We calculated maximum atomic spin moment and density of states near the Fermi level for 12 films with (100) faces. The method was PBEsol and the program was SIESTA. The results are collected in the table below. Before these calculations, each structure had been relaxed with PBE.

| crystal | crystal structure | film | max. spin moment of an atom (μB) | DOS within 0.2 eV of the Fermi level (states/eV per atom) |
|---|---|---|---|---|
| Fe2Ni3(100) | C2/m | 10.8 Å | 2.9 | 1.1 |
| Fe3Ni2(100) | C2/m | 17.4 Å | 2.8 | 1.0 |
| TiAu3(100) | I4/mmm | 6.4 Å | 0.0 | 0.8 |
| BaCoNiAs2(100) | I-4m2 | 8.1 Å | 0.0 | 0.7 |
| NiPt(100) | C2/m | 13.1 Å | 0.8 | 1.7 |
| Fe2Ru(100) | Fmmm | 5.7 Å | 2.9 | 1.2 |
| VO2(100) | P4_2/mnm | 11.5 Å | 1.3 | 0.5 |
| MnGaGe(100) | P4/nmm | 5.9 Å | 3.0 | 0.7 |
| NbVO4(100) | I-4m2 | 7.8 Å | 1.8 | 0.5 |
| MnFeNi2(100) | I-4m2 | 7.1 Å | 4.0 | 1.0 |
| Ni3Pt(100) | C2/m | 12.7 Å | 0.7 | 1.7 |
| TiVO4(100) | I-4m2 | 7.5 Å | 1.0 | 0.4 |

Knowing the maximum atomic spin moment of a crystal here tells us little about its density of states near the Fermi level. The two are not clearly related.